The table below lists the Poisson's ratio, elastic constant C44 and elastic constant C33 of 14 crystals of four elements, which I calculated with MACE-MPA-0 in MACE.

| crystal | structure | Poisson's ratio | C44 (GPa) | C33 (GPa) |
|---|---|---|---|---|
| Ca3BiAs2P | P-6m2 | 0.36 | 12.19 | 91.63 |
| Ni2Ru5Si2Ge2 | P3m1 | 0.43 | 14.54 | 313.34 |
| Ge2Sn2Pb3C3 | P3m1 | 0.40 | 5.78 | 83.36 |
| K4ZnAsP | R3m | 0.28 | 4.99 | 34.03 |
| Sc2Al5InO12 | R3 | 0.27 | 95.66 | 276.82 |
| Na4ZnAsP | R3m | 0.30 | 7.66 | 58.85 |
| AlGaIn3As5 | R3m | 0.32 | 20.10 | 104.77 |
| RbYHf2O6 | P4/mmm | 0.28 | 66.49 | 359.33 |
| Hf2CrCN2 | I4/mmm | 0.28 | 103.72 | 457.52 |
| Ba3Nb2SnO9 | P-3m1 | 0.31 | 32.69 | 99.06 |
| AlAgSiS4 | I-4 | 0.31 | 22.29 | 60.24 |
| ZrTaNbRu3 | P4mm | 0.39 | 36.77 | 295.63 |
| MgHf2ZnO6 | R3 | 0.34 | 40.90 | 214.74 |
| BaSc2SnO6 | R3 | 0.30 | 45.54 | 185.93 |

Crystals with a higher elastic constant C33 mostly had a higher elastic constant C44 as well. This did not hold for Ni2Ru5Si2Ge2 compared with BaSc2SnO6. With a higher elastic constant C33 of 313.34 GPa against 185.93 GPa, Ni2Ru5Si2Ge2 still had a lower elastic constant C44, 14.54 GPa against 45.54 GPa. Ca3BiAs2P and AlAgSiS4 broke the trend as well: Ca3BiAs2P had the higher elastic constant C33 (91.63 GPa against 60.24 GPa), yet its elastic constant C44 was lower than that of AlAgSiS4 (12.19 GPa against 22.29 GPa). Of all the crystals in the table, Hf2CrCN2 came out with the highest elastic constant C33, 457.52 GPa, while K4ZnAsP came out with the lowest elastic constant C33, 34.03 GPa. For the 3 crystals that contain hafnium, the elastic constant C33 averaged 343.86 GPa, compared with 145.79 GPa for the remaining ones.